The table below lists the mean nearest-neighbour distance, minimum direct gap, ionisation energy and electron affinity of 7 films that contain aluminium, which I calculated with PBEsol in Quantum ESPRESSO.

| crystal | crystal structure | film | mean nearest-neighbour distance (Å) | minimum direct gap (eV) | ionisation energy (eV) | electron affinity (eV) |
|---|---|---|---|---|---|---|
| CaAl2O4(010) | P2_1/m | 5.7 Å | 1.93 | 3.823 | 5.469 | 1.6 |
| YAlO3(100) | Pnma | 5.3 Å | 1.91 | 3.286 | 5.802 | 2.5 |
| AlGaO3(11-20) | R3c | 9.8 Å | 1.86 | 2.293 | 7.103 | 4.8 |
| Al2In3P5(100) | I-4m2 | 4.0 Å | 2.39 | 1.591 | 5.444 | 3.9 |
| Al2GaP3(010) | Imm2 | 17.4 Å | 2.35 | 1.583 | 5.542 | 4.5 |
| InAlN2(11-20) | R3m | 6.6 Å | 1.90 | 1.204 | 5.352 | 4.3 |
| AlGaAsN(11-20) | R3m | 7.0 Å | 2.02 | 0.823 | 4.877 | 4.1 |

No crystal in the table exceeds CaAl2O4(010) in minimum direct gap (3.823 eV), and none falls below AlGaAsN(11-20) (0.823 eV). I see a tendency for the minimum direct gap to follow the ionisation energy: where the ionisation energy is higher, the minimum direct gap is mostly larger too. An example against the trend: AlGaO3(11-20) has a higher ionisation energy than CaAl2O4(010), 7.103 eV compared with 5.469 eV, and still a smaller minimum direct gap, 2.293 eV compared with 3.823 eV. CaAl2O4(010) and Al2GaP3(010) differ little in ionisation energy (5.469 eV versus 5.542 eV) and clearly in minimum direct gap (3.823 eV versus 1.583 eV).